Calculated band gap and volume per atom of crystals that contain cadmium

Below are the band gap and volume per atom of 16 crystals that contain cadmium. They were calculated, not measured. The method was SCAN+rVV10, and the program was VASP. The mean atomic mass is not a result of the calculations. It follows from the formula.

| crystal | band gap (eV) | volume per atom (Å³) | mean atomic mass (u) |
|---|---|---|---|
| CdSiP2 (I-42d) | 1.57 | 20.9 | 50.6 |
| CdGeP2 (I-42d) | 1.18 | 22.2 | 61.7 |
| CdGeSe2 (P4/mmm) | 0.00 | 22.3 | 85.7 |
| CdPbS2 (C2/m) | 0.88 | 23.1 | 95.9 |
| CdPbS2 (P4/mmm) | 0.00 | 23.1 | 95.9 |
| CdSiAs2 (I-42d) | 1.05 | 23.6 | 72.6 |
| Zn3CdSe4 (P-4m2) | 1.47 | 23.8 | 78.1 |
| CdS (zinc blende) | 1.46 | 25.0 | 72.2 |
| MgCd2SeS2 (Imm2) | 2.01 | 25.2 | 65.4 |
| CdPbSe2 (P4/mmm) | 0.00 | 25.9 | 119.4 |
| MgCd3Se2S2 (R3m) | 1.27 | 26.0 | 72.9 |
| CdSe (P6_3/mmc) | 0.59 | 27.1 | 95.7 |
| CdSe (wurtzite) | 0.97 | 28.4 | 95.7 |
| Cd2TeS (P-4m2) | 0.78 | 29.5 | 96.1 |
| CdAg2SnTe4 (I-42m) | 0.00 | 32.9 | 119.7 |
| CdTe (zinc blende) | 0.98 | 34.3 | 120.0 |

The volume per atom and the mean atomic mass tend to rise together. This holds for most, though not necessarily all, entries. Compare MgCd3Se2S2 with CdPbS2 (C2/m). MgCd3Se2S2 has the larger volume per atom of the two, 26.0 Å³ against 23.1 Å³. Its mean atomic mass is still lower, 72.9 u against 95.9 u. This pair is an exception. Split the table into the 3 crystals that contain tellurium and the others. The mean volume per atom is 32.2 Å³ in the first group. It is 24.4 Å³ in the second.